Defect formation energy and maximum shift of a host atom computed for point defects in crystals that contain gold

The table lists defect formation energy and maximum shift of a host atom for 11 point defects in crystals that contain gold, calculated with PET-OMat-S in UPET 0.3.1.

```
crystal   crystal structure                                                                  defect  defect formation energy (eV)  max. shift of a host atom (Å)
LuAu              CsCl type                                     Lu-on-Au antisite, cell of 32 atoms                         4.170                            0.3
Au5Sb                   R32                                        N interstitial, cell of 25 atoms                         2.891                            0.4
LaAu2Si2             I4/mmm                                     Si-on-Au antisite, cell of 25 atoms                         1.329                            0.1
Zr3Au                 Pm-3n                                        C interstitial, cell of 33 atoms                         1.200                            0.4
AuPd                   R-3m  Pd vacancy, −0.5% biaxial strain in the (0001) plane, cell of 31 atoms                         1.047                            0.0
Au                      fcc                                        H interstitial, cell of 28 atoms                         0.657                            0.1
Li2AuP             P6_3/mmc  Au vacancy, +1.2% biaxial strain in the (0001) plane, cell of 71 atoms                         0.654                            0.6
Li2AuGe               F-43m                                     Li-on-Au antisite, cell of 32 atoms                         0.635                            0.0
Ag2AuSn              P4/mmm                                     Sn-on-Au antisite, cell of 32 atoms                         0.589                            0.1
Ti2AuPt              P4/mmm                                        H interstitial, cell of 33 atoms                        −0.054                            0.1
LiAuS                  Fddd                                       Li interstitial, cell of 25 atoms                        −0.515                            0.5
```

At 4.170 eV, the defect formation energy of the Lu-on-Au antisite in LuAu is the highest defect formation energy in the table. At −0.515 eV, that of the Li interstitial in LiAuS is the lowest defect formation energy. Defect formation energy and maximum shift of a host atom show no clear relation in this table.

The defects are neutral, and their energies refer to atoms exchanged with the pure elements.